Point defects in crystals that contain tellurium: gap between filled and empty levels, defect formation energy and outward shift of the neighbours

This table holds calculated gap between filled and empty levels, defect formation energy and outward shift of the neighbours for 9 point defects in crystals that contain tellurium. The method was r2SCAN, and the program was VASP.

| crystal | crystal structure | defect | gap between filled and empty levels (eV) | defect formation energy (eV) | mean outward shift of neighbours (Å) |
|---|---|---|---|---|---|
| Mg2ZnTe2S | P3m1 | Te vacancy (next to 4 Mg), cell of 23 atoms | 0.7 | 3.654 | -0.343 |
| Ga2Te5 | I4/m | Te vacancy (3-fold site), cell of 27 atoms | 0.9 | 2.223 | -0.331 |
| Ge4SnTe3Se2 | Cm | Te vacancy (site 1 of 3), cell of 29 atoms | 0.4 | 2.350 | -0.295 |
| Bi2Sb2Te5S | – | Sb-on-Te antisite (site 1 of 5), sheet, cell of 20 atoms | 0.0 | 1.111 | -0.159 |
| Zn4TeSeS2 | P3m1 | Zn-on-Te antisite (site 1 of 2), cell of 48 atoms | 0.1 | 2.916 | -0.138 |
| CsRbTeSe4 | Cm | Te-on-Se antisite (site 1 of 2), cell of 28 atoms | 1.2 | 0.225 | 0.062 |
| Hf2Sn2TeS7 | Cm | S vacancy (site 3 of 5), cell of 23 atoms | 0.6 | 1.876 | 0.114 |
| Pb4TeSe2S | C2/m | Te-on-S antisite, cell of 32 atoms | 0.8 | 0.379 | 0.154 |
| Rb4TeS | R-3m | S vacancy, cell of 23 atoms | 0.6 | 4.149 | 0.166 |

The table shows no clear tendency connecting outward shift of the neighbours with defect formation energy. Of all entries, the S vacancy in Rb4TeS has the largest outward shift of the neighbours (0.166 Å) and the Te vacancy in Mg2ZnTe2S the smallest (-0.343 Å).

The defects carry no charge, and their energies assume exchange of atoms with the pure elements.